The table below lists the change in volume per atom and density of states near the Fermi level of 11 point defects in crystals that contain chromium, all calculated with PBE in VASP.

\begin{tabular}{lrrrr}
\hline
crystal & crystal structure & defect & change in volume (\%) & DOS within 0.4 eV of the Fermi level (states/eV per atom) \\
\hline
CrWB8 & C2/m & 6.25\% C & -0.7 & 0.1 \\
Cr2CuSe4 & spinel & Al-doped, cell of 28 atoms & 1.8 & 0.3 \\
CrAl5 & P6\_322 & Fe-doped, cell of 36 atoms & -0.3 & 0.3 \\
Cr3MoO8 & Pm & 12.5\% N & 0.7 & 0.3 \\
TiCrO4 & Cmmm & In-doped, cell of 24 atoms & 2.8 & 0.3 \\
Ta3Cr3W2N4 & P4mm & 12.5\% C & 0.4 & 0.4 \\
TiCrAlC & P6\_3mc & V-doped, cell of 32 atoms & -0.8 & 0.6 \\
Cr & bcc & 6.25\% Ti & 2.2 & 0.7 \\
CrFeN2 & P3m1 & 25\% S & 9.4 & 0.7 \\
LiCrRu2 & Heusler & Ir-doped, cell of 32 atoms & 0.1 & 0.8 \\
TaCr2 & cubic Laves & 25\% Ti & -0.9 & 0.8 \\
\hline
\end{tabular}

For these crystals, the density of states near the Fermi level and the change in volume per atom appear to vary independently of one another.